Crystals that contain nitrogen: density and band gap

The table gives calculated density and band gap for 9 crystals that contain nitrogen. The calculations were done in VASP 6.6.1 at the r2SCAN+rVV10 level. The mean atomic mass column is simply worked out from each formula.

| crystal | structure | density (g/cm³) | band gap (eV) | mean atomic mass (u) |
|---|---|---|---|---|
| AlGa2B3P3N3 | P-62m | 3.1 | 0.53 | 28 |
| Ga2InSbN2 | Imm2 | 6.6 | 0.00 | 67 |
| NiH12N6O4 | C2/m | 2.0 | 1.66 | 10 |
| LaMgNO | P4/mmm | 5.3 | 0.58 | 48 |
| TiNb3N4 | R-3m | 7.6 | 0.00 | 48 |
| Ti3NO2 | P-3m1 | 5.4 | 0.00 | 32 |
| Sn3N4 | I-43d | 6.7 | 0.61 | 59 |
| TaNbN2 | P-3m1 | 11.6 | 0.00 | 75 |
| ScN | P6_3/mmc | 3.6 | 0.79 | 29 |

When we compare the density with the band gap, we see that a higher density usually comes with a smaller band gap. One case that goes against this is Sn3N4 compared with AlGa2B3P3N3. With a density of 6.7 g/cm³ against 3.1 g/cm³, Sn3N4 has the higher density, but its band gap of 0.61 eV is larger than the 0.53 eV of AlGa2B3P3N3.